Calculated work function, density of states near the Fermi level and surface energy of films that contain carbon

The calculations used PBE as implemented in the unnamed code. They were carried out for 10 films that contain carbon. The table gives the resulting work function, density of states near the Fermi level and surface energy.

```
crystal        crystal structure    film  work function (eV)  DOS within 0.2 eV of the Fermi level (states/eV per atom)  surface energy (J/m²)
TiC(001)               rock salt  12.9 Å                 4.5                                                        0.1                   1.62
Si5C3(11-20)                 R3m   6.4 Å                 4.7                                                        0.2                   1.44
SnC(11-20)                  P3m1   5.4 Å                 4.3                                                        0.4                   0.76
MoC(11-20)               WC type   8.7 Å                 4.3                                                        0.5                   3.34
HfC(110)               rock salt   4.9 Å                 3.7                                                        0.5                   3.67
Nb2CN(11-20)                R-3m   6.3 Å                 3.8                                                        0.6                   2.60
TaVC2(10-10)                R-3m   4.4 Å                 4.5                                                        0.6                   3.50
Nb3CN2(11-20)              P-6m2   7.5 Å                 4.0                                                        0.6                   2.73
ZrTa3C4(010)              P2_1/m   4.8 Å                 3.9                                                        0.7                   3.43
Zr2SnC(11-20)           P6_3/mmc   6.8 Å                 3.3                                                        0.7                   1.90
```

In most pairs of crystals, the one with the higher density of states near the Fermi level has the smaller work function. TaVC2(10-10) and HfC(110) go against this tendency. TaVC2(10-10) has the higher density of states near the Fermi level, 0.6 states/eV per atom against 0.5 states/eV per atom. Yet its work function is larger, 4.5 eV against 3.7 eV.